## Computed formation energy and elastic constant C44 of crystals that contain carbon

For this part of the report, 13 crystals that contain carbon were calculated with PET-MAD-S 1.6 in UPET, and their formation energy and elastic constant C44 are given in the table.

```
crystal             formation energy (eV/atom)  C44 (GPa)
Zr3CN2 (I4/mmm)                          -1.72        125
HfTaSiC (R3m)                            -0.68         91
Ti4CN2 (I-4m2)                           -1.55        137
Ta6NbC7 (R-3m)                           -0.73        203
ZrNbC2 (P4/mmm)                          -0.85        140
CsY2AsC (P4mm)                           -0.52          7
GePb6C5 (R3)                              1.30         33
NbMoCN (P6_3mc)                          -0.57        188
HfNbCN (P3m1)                            -1.25        142
TiMoC (P31m)                             -0.58        109
TiSi4C5 (R3m)                            -0.29         95
Ga2InAu3C3 (P-62m)                        0.50         25
NbVC (I-4m2)                             -0.43         83
```

When the crystals were compared, those with a higher elastic constant C44 mostly had a lower formation energy. The trend was broken by Ta6NbC7 and Zr3CN2: although the elastic constant C44 of Ta6NbC7 (203 GPa) was higher than that of Zr3CN2 (125 GPa), its formation energy (-0.73 eV/atom) was higher than that of Zr3CN2 (-1.72 eV/atom). NbMoCN and Ti4CN2 likewise went against the tendency. In our results NbMoCN showed the higher elastic constant C44 (188 GPa versus 137 GPa) together with a higher formation energy (-0.57 eV/atom versus -1.55 eV/atom). The mean formation energy was -1.27 eV/atom for the 4 crystals that contain nitrogen and -0.25 eV/atom for the remaining ones.